# Calculated lattice parameter a, density of states near the Fermi level and formation energy for crystals of space group P4/nmm that contain tin

Using VASP with PBEsol, we computed the lattice parameter a, density of states near the Fermi level and formation energy of 14 crystals of space group P4/nmm that contain tin. The table summarizes the results.

```
crystal     a (Å)  DOS within 0.2 eV of the Fermi level (states/eV per atom)  formation energy (eV/atom)
CaSnBN     4.0220                                                      0.233                      -0.397
SrSnP      4.3246                                                      0.266                      -0.770
SiSnSe     3.5811                                                      0.286                      -0.013
NaSiSn     4.7676                                                      0.300                       0.073
Cu2Sn      3.8646                                                      0.317                      -0.027
CuSnO2     3.8006                                                      0.340                      -0.915
LaZn2SnAs  4.7058                                                      0.348                      -0.499
Ag2PdSn    4.3343                                                      0.362                      -0.215
InAuSn     4.6572                                                      0.389                      -0.208
YPt2SnP    4.3953                                                      0.427                      -0.887
CoAg2Sn    4.0784                                                      0.471                       0.056
ZrCuSn2    4.1337                                                      0.486                      -0.400
MnAlSn     4.0591                                                      0.589                      -0.099
ScHfSn     4.1817                                                      0.689                      -0.550
```

In this table, density of states near the Fermi level and lattice parameter a show no clear relation. In this set, the density of states near the Fermi level is highest for ScHfSn (0.689 states/eV per atom) and lowest for CaSnBN (0.233 states/eV per atom).